### Calculated minimum direct gaps for crystals of space group I4/mcm

This table collects calculated minimum direct gaps for 11 crystals of space group I4/mcm. The method throughout is PBEsol, and the program is FLEUR. The crystal structures were relaxed beforehand with PBE, a different method from the one used for the values here. The mean atomic mass is not a result of the calculations. It follows directly from the chemical formula.

```
crystal  minimum direct gap (eV)  mean atomic mass (u)
InS                         0.21                  73.4
LiInTe2                     0.55                  94.2
NaInTe2                     0.71                  98.3
CsPbI3                      1.53                 144.2
CsPbBr3                     1.85                 116.0
MgHfO3                      1.97                  50.2
LaLuO3                      2.27                  72.4
KSn2Cl5                     3.04                  56.7
LaAlO3                      3.56                  42.8
YAlO3                       3.63                  32.8
SrZrO3                      3.65                  45.4
```

Broadly, the mean atomic mass moves against the minimum direct gap: a larger minimum direct gap mostly goes with a lower mean atomic mass. One exception is CsPbI3. Its minimum direct gap is larger than that of InS (1.53 eV against 0.21 eV), yet its mean atomic mass is higher (144.2 u against 73.4 u). Comparing CsPbBr3 with LiInTe2 gives one more exception: CsPbBr3 has a larger minimum direct gap, 1.85 eV against 0.55 eV, yet a higher mean atomic mass, 116.0 u against 94.2 u. Averaged over the 3 crystals that contain indium, the minimum direct gap is 0.49 eV, compared with 2.69 eV for the rest. Among these crystals the minimum direct gap is largest for SrZrO3 and smallest for InS, with values of 3.65 eV and 0.21 eV.